Minimum direct gaps for a set of crystals of space group C2/m

I calculated the minimum direct gaps of 7 crystals of space group C2/m with optB88-vdW, using SIESTA, and collected the results in the table below. Before these calculations, the crystal structures were relaxed with PBE. Note on the mean atomic mass: it is derived from the formula, not from the calculations.

\begin{tabular}{lrr}
\hline
crystal & mean atomic mass (u) & minimum direct gap (eV) \\
\hline
Sc4AlN5 & 27.7 & 1.374 \\
HfTiO4 & 48.4 & 3.417 \\
Sc4In3N7 & 44.5 & 1.726 \\
Sc3InN4 & 38.2 & 1.464 \\
Ba2LaTaO6 & 69.1 & 3.652 \\
ZnSnO3 & 46.4 & 0.668 \\
Ti3Bi4O12 & 61.7 & 2.376 \\
\hline
\end{tabular}

The minimum direct gap is largest for Ba2LaTaO6, at 3.652 eV, and smallest for ZnSnO3, at 0.668 eV. Crystals with a higher mean atomic mass mostly have a larger minimum direct gap as well. This does not hold for ZnSnO3 and Sc3InN4: ZnSnO3 has the higher mean atomic mass of the two, 46.4 u against 38.2 u, and still the smaller minimum direct gap, 0.668 eV against 1.464 eV. The mean minimum direct gap comes to 2.528 eV over the 4 crystals that contain oxygen, and to 1.521 eV over all others.